The minimum direct gap and volume per atom of crystals that contain zinc from calculation

Below are the minimum direct gap and volume per atom of 11 crystals that contain zinc. They were calculated, not measured. The method was LDA, and the program was GPAW.

| crystal | structure | minimum direct gap (eV) | volume per atom (Å³) |
|---|---|---|---|
| Mg6ZnCdO8 | Cmmm | 2.0 | 9.58 |
| MgHf2ZnO6 | R3 | 4.6 | 11.06 |
| MgZnO2 | Cmmm | 2.1 | 11.85 |
| Ba2ZnTeO6 | Fm-3m | 1.0 | 12.89 |
| ZnAlPS | R3m | 2.0 | 19.27 |
| Mg6ZnCdSe8 | Cmmm | 0.2 | 19.63 |
| Zn3CdS4 | P3m1 | 1.5 | 19.71 |
| ZnSe | wurtzite | 1.3 | 21.45 |
| ZnInPS | R3m | 0.7 | 21.77 |
| ZnCd2SeS2 | I-4m2 | 0.9 | 22.86 |
| ZnCdTeSe | Pmm2 | 0.5 | 26.75 |

The table shows a tendency. A larger minimum direct gap usually comes with a smaller volume per atom. ZnCd2SeS2 does not fit this pattern when set beside Mg6ZnCdSe8. Its minimum direct gap is larger, 0.9 eV against 0.2 eV. Its volume per atom is larger, 22.86 Å³ against 19.63 Å³. The tendency also fails for Zn3CdS4 relative to Ba2ZnTeO6. Here Zn3CdS4 is the crystal with the larger minimum direct gap, 1.5 eV as opposed to 1.0 eV. Its volume per atom, however, is larger than that of Ba2ZnTeO6, with 19.71 Å³ as opposed to 12.89 Å³. The 4 crystals that contain oxygen have a mean volume per atom of 11.35 Å³. The others have a mean of 21.63 Å³. Sorted by volume per atom, the table starts with Mg6ZnCdO8 at 9.58 Å³. It ends with ZnCdTeSe at 26.75 Å³.

With LDA, volumes are usually slightly underestimated. This makes densities slightly too high. The results do not establish that all of these crystals can be made. Several may exist only on paper.